Using UPET, we computed the distance to the site's neighbours, substitution energy and change in volume per atom of 9 point defects in crystals that contain carbon at the PET-OMAD-S level. The results are listed in the table.

```
crystal,crystal structure,defect,mean distance to neighbours (Å),substitution energy (eV),change in volume (%)
Ti3NbAl2C2,P3m1,"N-doped, cell of 32 atoms",2.08,-2.34,-0.7
Zr4CN3,P2/m,"Cl-doped, cell of 32 atoms",2.47,2.45,2.9
Si2GeC,P3m1,"P-doped, cell of 32 atoms",2.30,-0.50,4.7
Si3Ge2SnC2,R3m,"Bi-doped, cell of 32 atoms",2.31,1.75,1.6
ZrTaC2,R-3m,"P-doped, cell of 28 atoms",2.44,0.96,3.2
HfTaNb2C4,P4/mmm,"Sn-doped, cell of 32 atoms",2.29,5.28,1.2
HfNbC2,R-3m,"Mo-doped, cell of 28 atoms",2.24,1.47,-0.6
Si8GeC7,Pm,"B-doped, cell of 32 atoms",1.80,1.60,-2.1
Si4GeC3,Amm2,"As-doped, cell of 32 atoms",2.24,-0.33,0.0
```

With a distance to the site's neighbours of 2.47 Å, Cl-doped Zr4CN3 stands at the upper end of the range, while B-doped Si8GeC7, at 1.80 Å, marks the lower end. The change in volume per atom and the distance to the site's neighbours are positively correlated: where the change in volume per atom is larger, the distance to the site's neighbours is usually larger too. For P-doped Si2GeC and Cl-doped Zr4CN3 the trend is reversed: P-doped Si2GeC has the larger change in volume per atom of the two (4.7 % against 2.9 %), while its distance to the site's neighbours is smaller (2.30 Å against 2.47 Å).

Defect energies are reported for neutral defects, taking the pure elements as the source and sink of exchanged atoms.